Density of states near the Fermi level, maximum shift of a host atom and defect formation energy across palladium vacancies in crystals that contain silicon

PBE calculations in VASP gave the density of states near the Fermi level, maximum shift of a host atom and defect formation energy listed here for 7 palladium vacancies in crystals that contain silicon.

| crystal | crystal structure | defect | DOS within 0.4 eV of the Fermi level (states/eV per atom) | max. shift of a host atom (Å) | defect formation energy (eV) |
|---|---|---|---|---|---|
| Ti2PdIrSi4 | Pm | Pd vacancy, cell of 31 atoms | 0.5 | 0.54 | 1.28 |
| PdRuSi4 | R-3m | Pd vacancy, cell of 23 atoms | 0.4 | 0.53 | 1.98 |
| PdSi | Pnma | Pd vacancy, cell of 31 atoms | 0.3 | 0.20 | 2.02 |
| PdPt3Si4 | Pm | Pd vacancy, cell of 31 atoms | 0.3 | 0.25 | 1.63 |
| PdPtSi2 | P2_1/m | Pd vacancy, cell of 31 atoms | 0.3 | 0.26 | 1.69 |
| PdPt2IrSi4 | Pm | Pd vacancy, +2% biaxial strain in the (001) plane, cell of 31 atoms | 0.3 | 0.19 | 2.19 |
| Pd5PtSi3 | Amm2 | Pd vacancy (site 2 of 3), cell of 35 atoms | 0.2 | 0.30 | 1.43 |

The largest maximum shift of a host atom belongs to the Pd vacancy in Ti2PdIrSi4 at 0.54 Å, the smallest maximum shift of a host atom to the Pd vacancy in PdPt2IrSi4 at 0.19 Å. On the whole, the maximum shift of a host atom is smaller where the defect formation energy is higher.

Compare the Pd vacancy in PdRuSi4 and the Pd vacancy in PdPt3Si4: the defect formation energy of the Pd vacancy in PdRuSi4 is higher (1.98 eV against 1.63 eV), but its maximum shift of a host atom is larger (0.53 Å against 0.25 Å). Averaged over the 4 crystals that contain platinum, the maximum shift of a host atom is 0.25 Å. For the others it is 0.42 Å.